**Crystals that contain gallium and their minimum optical phonon frequency, formation energy and volume per atom**

The numbers below are calculated, not measured. They give minimum optical phonon frequency, formation energy and volume per atom for 11 crystals that contain gallium, from PET-MAD-S 1.6 runs in UPET. The mean atomic mass only depends on the formula. It isn't one of the calculated values.

| crystal | min. optical phonon at Γ (cm⁻¹) | formation energy (eV/atom) | volume per atom (Å³) | mean atomic mass (u) |
|---|---|---|---|---|
| GaInAsN (Pm) | 50.1 | -0.112 | 18.81 | 68.37 |
| Ga2In4Sb3P3 (P3m1) | 26.0 | -0.207 | 28.24 | 88.08 |
| GaInTe2 (I222) | -47.7 | -0.324 | 30.96 | 109.94 |
| GaIn5SbP5 (Pmm2) | 35.9 | -0.332 | 26.09 | 76.70 |
| GaIn4As3P2 (Imm2) | 47.7 | -0.379 | 26.19 | 81.57 |
| AlGa3InAs5 (Imm2) | 51.7 | -0.452 | 23.92 | 72.56 |
| ZnGaAgSe3 (Cm) | 37.0 | -0.630 | 24.16 | 79.98 |
| La2GaAu4Sb (R-3m) | 18.4 | -0.721 | 23.04 | 157.15 |
| AlGa2BN4 (Cm) | 143.3 | -0.841 | 9.68 | 29.16 |
| Ga2In2P3F3 (R3) | 31.3 | -0.999 | 20.53 | 51.90 |
| Sc4GaN5 (I4/m) | 71.6 | -1.789 | 10.98 | 31.96 |

Mean atomic mass and minimum optical phonon frequency tend to go opposite ways. Where the mean atomic mass is higher, the minimum optical phonon frequency is usually lower. The trend breaks for GaIn4As3P2 and Ga2In2P3F3. Their mean atomic masses are 81.57 u and 51.90 u, their minimum optical phonon frequencies 47.7 cm⁻¹ and 31.3 cm⁻¹. So GaIn4As3P2 has the higher mean atomic mass but a higher minimum optical phonon frequency. Of all these crystals, AlGa2BN4 has the highest minimum optical phonon frequency and GaInTe2 the lowest. The values are 143.3 cm⁻¹ and -47.7 cm⁻¹. About the phonon table: negative frequencies there are really imaginary frequencies. They show that this form of the structure is not stable. Not all of these crystals may be possible to make. The calculations do not show that, and some exist only on paper.